### Calculated bulk modulus, Debye temperature and density of crystals that contain silicon

Listed below are 13 crystals that contain silicon with their bulk modulus, Debye temperature and density, calculated in UPET at the PET-OMat-S level.

| crystal | structure | bulk modulus (GPa) | elastic Debye temperature (K) | density (g/cm³) |
|---|---|---|---|---|
| RbLaSi4 | C222_1 | 55.15 | 286 | 3.90 |
| SrSi2 | P4_332 | 58.52 | 345 | 3.38 |
| MgCdSi2P4 | I-4 | 72.66 | 409 | 3.07 |
| ThCr2Si2 | I4/mmm | 125.98 | 365 | 7.57 |
| HfSiS | P4/nmm | 131.54 | 443 | 7.90 |
| Ti2VSi | P4/mmm | 140.58 | 393 | 4.93 |
| Ti2VMoSi4 | Pmm2 | 154.69 | 489 | 5.07 |
| Co2PtSi6 | Immm | 166.66 | 378 | 6.40 |
| Ti3Co3SiGe2 | P-62m | 168.23 | 490 | 6.76 |
| ZrTiCo4Si4 | C2/m | 173.38 | 526 | 6.12 |
| Fe2SiGe | P2_1 | 175.81 | 551 | 7.49 |
| TiW3Si8 | Immm | 195.45 | 571 | 8.29 |
| VCo8Si2Ge | Pm | 207.90 | 512 | 8.19 |

The density and the bulk modulus tend to rise together: where the density is higher, the bulk modulus is mostly higher as well. The tendency does not hold for HfSiS compared with ZrTiCo4Si4. Although the density of HfSiS is higher, at 7.90 g/cm³ against 6.12 g/cm³, its bulk modulus of 131.54 GPa is lower than the 173.38 GPa of ZrTiCo4Si4. A mean density of 7.48 g/cm³ is found for the 3 crystals that contain germanium, compared with 5.66 g/cm³ for the rest. The density ranges from 3.07 g/cm³ for MgCdSi2P4 to 8.29 g/cm³ for TiW3Si8.